Calculated formation energy, mean nearest-neighbour distance, bulk modulus and density of crystals that contain titanium

Below are 13 crystals that contain titanium. The formation energy, mean nearest-neighbour distance, bulk modulus and density shown for them are BEEF-vdW results from VASP.

| crystal | formation energy (eV/atom) | mean nearest-neighbour distance (Å) | bulk modulus (GPa) | density (g/cm³) |
|---|---|---|---|---|
| TiCr3N4 (Pm-3m) | −0.7022 | 2.0967 | 233 | 5.9 |
| Ti3Cu (Pm-3n) | −0.0349 | 2.5764 | 119 | 5.5 |
| TiAl (P4/mmm) | −0.4167 | 2.8207 | 115 | 3.8 |
| Ti4Pd3PtGe4 (P-43m) | −0.5781 | 2.5896 | 128 | 7.7 |
| TiNi3 (Cu3Au type) | −0.4547 | 2.5620 | 183 | 7.8 |
| Ti4C3N (Pm-3m) | −1.1058 | 2.1566 | 257 | 5.0 |
| TiZn2GeO6 (R3) | −1.9544 | 1.9176 | 171 | 5.6 |
| TiZnCu2Se2S2 (Fmm2) | −0.6967 | 2.3545 | 63 | 4.5 |
| Ti3CrN4 (Pm-3m) | −1.3521 | 2.1153 | 260 | 5.5 |
| Ti3Pd5 (P4/mmm) | −0.5630 | 2.6932 | 150 | 8.8 |
| TiNbAl2 (P4/mmm) | −0.3657 | 2.8324 | 131 | 4.9 |
| TiCu3 (Cu3Au type) | 0.1234 | 2.6944 | 108 | 7.2 |
| Ti4PdPt3Ge4 (P-43m) | −0.7050 | 2.5916 | 137 | 9.0 |

TiCu3 has the highest formation energy here, 0.1234 eV/atom. TiZn2GeO6 has the lowest, −1.9544 eV/atom. The formation energy and the mean nearest-neighbour distance tend to move together. A higher formation energy usually comes with a larger mean nearest-neighbour distance. There can be exceptions. Compare Ti3Cu with Ti3Pd5. The formation energy is −0.0349 eV/atom for Ti3Cu and −0.5630 eV/atom for Ti3Pd5. The mean nearest-neighbour distance is 2.5764 Å for Ti3Cu and 2.6932 Å for Ti3Pd5. So here the trend breaks, since the mean nearest-neighbour distance of Ti3Cu is smaller. TiCr3N4 and Ti4PdPt3Ge4 almost match in formation energy: −0.7022 eV/atom against −0.7050 eV/atom. In mean nearest-neighbour distance they differ clearly: 2.0967 Å against 2.5916 Å.